## Calculated ionisation energy, electron affinity and minimum direct gap for films that contain oxygen

For 10 films that contain oxygen, we calculated the ionisation energy, electron affinity and minimum direct gap with optB88-vdW, using SIESTA. The results are collected in the following table. Before these calculations, all structures were relaxed with r2SCAN.

| crystal | crystal structure | film | ionisation energy (eV) | electron affinity (eV) | minimum direct gap (eV) |
|---|---|---|---|---|---|
| YClO(100) | P4/nmm | 9.7 Å | 6.0 | 1.6 | 4.702 |
| Y2O3(0001) | P-3m1 | 17.4 Å | 6.4 | 2.1 | 4.322 |
| MgHf2O5(001) | Cmcm | 5.2 Å | 5.5 | 2.1 | 3.820 |
| Sr2TiSnO6(100) | P4/mbm | 5.7 Å | 5.4 | 2.7 | 2.806 |
| TaInO4(001) | P2/c | 7.8 Å | 6.6 | 4.1 | 2.550 |
| MgZnO2(010) | Pmc2_1 | 5.6 Å | 5.3 | 3.1 | 2.241 |
| TaNO(001) | C2/m | 19.2 Å | 6.2 | 4.4 | 1.887 |
| Ba2MgSO6(110) | Fm-3m | 11.0 Å | 4.8 | 3.5 | 1.242 |
| LaZnSbO(100) | P4/nmm | 8.4 Å | 2.9 | 2.3 | 0.605 |
| Al4CO4(110) | Cmc2_1 | 9.6 Å | 4.3 | 4.2 | 0.209 |

- Looking at the ionisation energy column, the values range from 2.9 eV for LaZnSbO(100) up to 6.6 eV for TaInO4(001).
- On the whole, a higher ionisation energy tends to come with a larger minimum direct gap.
- TaInO4(001) and YClO(100) go against this tendency. With an ionisation energy of 6.6 eV, TaInO4(001) is above YClO(100) (6.0 eV), while the minimum direct gap of TaInO4(001), 2.550 eV, is smaller than that of YClO(100), 4.702 eV.